### Band gap and effective electron mass of sheets that contain oxygen

VASP calculations at the rev-vdW-DF2 level supplied the band gap and effective electron mass of the 10 sheets that contain oxygen collected here.

```
crystal            form  band gap (eV)  electron mass (mₑ)
WMo3O12    single layer           1.12               0.304
Bi2BrClO2  single layer           2.51               0.260
MgSnO2         2 layers           1.35               0.558
B2O3       single layer           5.32               0.649
PdSeO3     single layer           1.05               1.922
PtO2           4 layers           1.33               0.922
GeO            5 layers           1.20               0.363
As3H5O10   single layer           3.30               0.708
ScHO2      single layer           3.76               0.860
NiH2O2         3 layers           0.86               0.805
```

At the top stands PdSeO3, whose effective electron mass of 1.922 mₑ is the largest in the table. At the other end lies Bi2BrClO2, at 0.260 mₑ. Knowing the effective electron mass of a crystal here says little about its band gap.